# Computed degree of spin polarisation near the Fermi level, net spin moment per atom and density of states near the Fermi level for selected crystals that contain vanadium

The values in the table were not taken from experiment but calculated with PBEsol in VASP: they gave the degree of spin polarisation near the Fermi level, net spin moment per atom and density of states near the Fermi level of 13 crystals that contain vanadium. All crystal structures had been relaxed beforehand with PBE. Unlike the other columns, the mean atomic mass was not calculated but taken from the chemical formula.

```
crystal,structure,degree of spin polarisation (%),net moment per atom (μB),mean atomic mass (u),DOS within 0.2 eV of the Fermi level (states/eV per atom)
VCrO3,R3c,100.00,0.20,30.19,0.5
Ca2VSbO6,I4/m,99.26,0.20,34.89,0.5
VO2,P4_2/mnm,91.00,0.33,27.65,0.5
SrMgVO4,I4mm,83.68,0.12,32.41,0.3
Sr2VO4,I4/mmm,82.65,0.12,41.45,0.3
SrVCdO4,I4mm,78.85,0.12,45.00,0.4
TaV2MoO6,R3,73.30,0.31,47.48,0.4
V2GaAg4Si,R-3m,65.88,0.59,78.90,1.0
TaV2MoSe6,R3,58.05,0.31,85.26,0.6
VMoO5,Amm2,57.68,0.09,32.41,0.4
V3Fe3Sn2,P-6m2,12.81,0.68,69.72,0.8
VWSi2,Pmc2_1,12.35,0.17,72.74,0.6
VGaGeC,P3m1,7.91,0.21,51.33,0.6
```

As a rule, though not without exceptions, the crystals with the higher density of states near the Fermi level were also those with the larger net spin moment per atom. One exception was VWSi2. Its density of states near the Fermi level of 0.6 states/eV per atom was higher than the 0.4 states/eV per atom of TaV2MoO6, but its net spin moment per atom of 0.17 μB was smaller than the 0.31 μB of TaV2MoO6. Taking only the 8 crystals that contain oxygen, we obtained a mean net spin moment per atom of 0.19 μB, compared with 0.39 μB for all others.